Using PBEsol in the unnamed code, we calculated the effective electron mass and bulk modulus of 16 crystals of space group Cm that contain sulfur, and the results are listed below.

| crystal | electron mass (mₑ) | bulk modulus (GPa) |
|---|---|---|
| NaLi2TaSe3S | 1.45 | 9 |
| MgHgS2 | 0.16 | 58 |
| Mg2Cd2Te3S | 0.14 | 42 |
| Mg2Zn4Te3S3 | 0.18 | 53 |
| Al3GaTe2S4 | 0.34 | 28 |
| Li2MgSiSe3S | 0.25 | 39 |
| Mg4TeS3 | 0.25 | 50 |
| Cu2HgSiSeS3 | 0.10 | 80 |
| Zn4TeSe2S | 0.11 | 63 |
| Zn2AlAgSeS3 | 0.17 | 73 |
| GaCd2AgSe3S | 0.06 | 58 |
| Mg4Te3S | 0.23 | 39 |
| Mg2ZnHgTeS3 | 0.16 | 55 |
| Cd6SeS5 | 0.10 | 60 |
| MgCu2SiSe3S | 0.14 | 72 |
| CaCu2SnSe3S | 0.11 | 57 |

Of all entries, Cu2HgSiSeS3 has the highest bulk modulus at 80 GPa, and NaLi2TaSe3S has the lowest bulk modulus at 9 GPa. On the whole, effective electron mass and bulk modulus pull in opposite directions here: where the effective electron mass is larger, the bulk modulus is usually lower.

Counterexample: Zn2AlAgSeS3, effective electron mass 0.17 mₑ, bulk modulus 73 GPa, against CaCu2SnSe3S, effective electron mass 0.11 mₑ, bulk modulus 57 GPa. The effective electron mass is larger for Zn2AlAgSeS3, the bulk modulus higher. Of the crystals listed, 3 contain copper. Their mean bulk modulus is 70 GPa, while the others have a mean of 48 GPa.